The table below lists the maximum atomic spin moment and maximum gap near the Fermi level of 9 point defects in crystals that contain silicon. All values were calculated with RPBE in GPAW. Structural relaxation was done beforehand with PBEsol.

| crystal | crystal structure | defect | max. spin moment of an atom (μB) | max. gap near the Fermi level (eV) |
|---|---|---|---|---|
| SiGeO4 | Pmmm | 25% Fe | 1.598 | 0.572 |
| Zr3Si3N8 | R3 | Zr vacancy, cell of 27 atoms | 0.214 | 1.976 |
| Si3Ge3N8 | Pm | Ge vacancy (site 3 of 3), cell of 27 atoms | 0.349 | 2.515 |
| Si2SnO6 | C2 | Sn vacancy, cell of 35 atoms | 0.489 | 2.317 |
| SiO2 | P3_221 | Cu interstitial, cell of 28 atoms | 0.190 | 1.609 |
| SiGe5N8 | I-4 | Ge vacancy (site 2 of 2), cell of 27 atoms | 0.262 | 1.510 |
| SiGeSnN4 | Pm | Ge vacancy (site 2 of 2), cell of 27 atoms | 0.354 | 1.010 |
| SnSiO4 | P2_1 | P-doped, cell of 24 atoms | 0.329 | 1.348 |
| In2SiGeO7 | Cm | In vacancy, cell of 32 atoms | 0.349 | 2.281 |

Looking at the maximum gap near the Fermi level column, the largest value is 2.515 eV for the Ge vacancy in Si3Ge3N8 and the smallest is 0.572 eV for SiGeO4 with 25% Fe. For this set of crystals, the maximum atomic spin moment does not follow the maximum gap near the Fermi level in any obvious way.